The table below lists the substitution energy and change in volume per atom of 13 point defects in crystals that contain calcium, all calculated with PET-OMat-S in UPET 0.3.1.

```
crystal,crystal structure,defect,substitution energy (eV),change in volume (%)
Ca2Sn3O8,C2/m,"Ta-doped, cell of 26 atoms",-3.0,0.050
CaPtSi3,I4mm,"Sr-doped, cell of 25 atoms",0.0,0.914
CaPdBN,P4/nmm,"Sr-doped, cell of 64 atoms",0.3,0.586
CaZnF4,Cmmm,"Al-doped, cell of 24 atoms",2.9,-2.143
CaMgF4,P4/mmm,"Si-doped, cell of 24 atoms",6.9,-0.742
Ca2NbBiO6,Amm2,"Sr-doped, cell of 40 atoms",0.0,0.851
BaCaF4,R-3m,"Lu-doped, cell of 24 atoms",0.9,-4.515
Ca2Nb2O7,Fd-3m,"Ta-doped, cell of 44 atoms",-1.3,-0.178
Rb2Ca2SbAs,P4mm,"Eu-doped, +1.5% biaxial strain in the (001) plane, cell of 24 atoms",0.5,-1.546
CaS,R-3m,"Cl-doped, +1.2% biaxial strain in the (111) plane, cell of 32 atoms",0.2,-0.139
CaYMg4,F-43m,"Mn-doped, cell of 24 atoms",0.7,-1.188
SrCa3Mg8,P3m1,"Na-doped, cell of 36 atoms",0.4,-0.292
CaGa2O4,spinel,"Cd-doped, cell of 28 atoms",3.5,-0.499
```

There is a general tendency for the substitution energy to be lower where the change in volume per atom is larger. This does not hold for Sr-doped CaPdBN compared with Ta-doped Ca2Nb2O7. With a larger change in volume per atom, 0.586 % versus −0.178 %, Sr-doped CaPdBN nonetheless has a higher substitution energy, 0.3 eV versus −1.3 eV. The 3 crystals that contain fluorine have a mean substitution energy of 3.6 eV, compared with 0.1 eV for the rest. Of all entries, Ta-doped Ca2Sn3O8 has the lowest substitution energy at −3.0 eV, whereas Si-doped CaMgF4 reaches 6.9 eV, the highest substitution energy listed. Only neutral defects are considered here, and the atoms involved are exchanged with the pure elements.